## Calculated mean nearest-neighbour distance, density and formation energy for a set of crystals of space group P-4m2

This table gives calculated values of the mean nearest-neighbour distance, density and formation energy for 10 crystals of space group P-4m2. The calculations used r2SCAN and were carried out in VASP. The mean atomic mass follows from the formula of each compound and is included for reference, not as a calculated result.

```
crystal       mean nearest-neighbour distance (Å)  density (g/cm³)  mean atomic mass (u)  formation energy (eV/atom)
Li3MgAl4                                     2.78            1.896                 19.13                       −0.09
Al2CO                                        1.92            3.075                 20.49                       −1.47
ZrGeO4                                       1.94            5.910                 37.98                       −2.54
B2SbN                                        1.87            5.447                 39.35                        0.65
Li3MgGa4                                     2.75            4.165                 40.50                       −0.23
GaAs3N4                                      1.98            5.250                 43.81                        0.69
AlInSb2N4                                    2.11            5.904                 55.17                        0.22
Ba3Ca3GaBiO2                                 2.71            5.158                 84.29                       −1.55
Nb6InPt                                      2.65           10.037                108.42                       −0.27
Hg2TeSe                                      2.74            7.742                151.94                       −0.21
```

- The mean atomic mass and the density vary largely in the same direction: a higher mean atomic mass usually coincides with a higher density.
- A counterexample is provided by Ba3Ca3GaBiO2 and ZrGeO4. With a mean atomic mass of 84.29 u, Ba3Ca3GaBiO2 exceeds the 37.98 u of ZrGeO4 in this respect, yet its density is lower: 5.158 g/cm³, as opposed to 5.910 g/cm³ for ZrGeO4.
- That Ba3Ca3GaBiO2 is less dense than ZrGeO4 while having the heavier atoms is explained by the space they occupy: 27.1 Å³ per atom in Ba3Ca3GaBiO2 and 10.7 Å³ in ZrGeO4. Density depends only on mean atomic mass and volume per atom, and here the volume prevails.
- The highest density in the table belongs to Nb6InPt, with 10.037 g/cm³. The lowest density is that of Li3MgAl4, with 1.896 g/cm³.
- On average, the density is 3.625 g/cm³ for the 3 crystals that contain aluminium and 6.244 g/cm³ for the others.